## Films that contain tungsten and their density of states near the Fermi level and work function

Listed here are 10 films that contain tungsten together with their density of states near the Fermi level and work function. The calculations used PBE as implemented in GPAW. Geometries come from a prior relaxation with PBEsol.

\begin{tabular}{lrrrr}
\hline
crystal & crystal structure & film & DOS within 0.2 eV of the Fermi level (states/eV per atom) & work function (eV) \\
\hline
W2Mo3Si10(100) & – & 8 Å, W at the surface & 0.567 & 4.9 \\
HfWO4(101) & P4/mmm & 8.6 Å & 0.524 & 4.0 \\
NbWMoSi6(001) & – & 10 Å, Nb at the surface & 0.447 & 4.7 \\
V2W5Si5Ge3(100) & – & 8 Å, V at the surface & 0.679 & 4.5 \\
TiWSi(001) & – & 7 Å, W at the surface & 0.705 & 4.9 \\
Ta2W5Si5Ge3(100) & – & 8 Å, Ta at the surface & 0.686 & 4.4 \\
W5Si5Ge3Sn2(100) & – & 8 Å, Sn at the surface & 0.530 & 4.6 \\
W4Mo(100) & – & 13 Å, W at the surface & 0.726 & 4.3 \\
TiWSi2Ge2(110) & F222 & 8.2 Å & 0.578 & 4.2 \\
Nb2WMo(010) & Cmmm & 6.8 Å & 1.074 & 4.6 \\
\hline
\end{tabular}

No clear trend links density of states near the Fermi level to work function in this set. A mean density of states near the Fermi level of 0.599 states/eV per atom holds for the 7 crystals that contain silicon, against 0.775 states/eV per atom for the rest.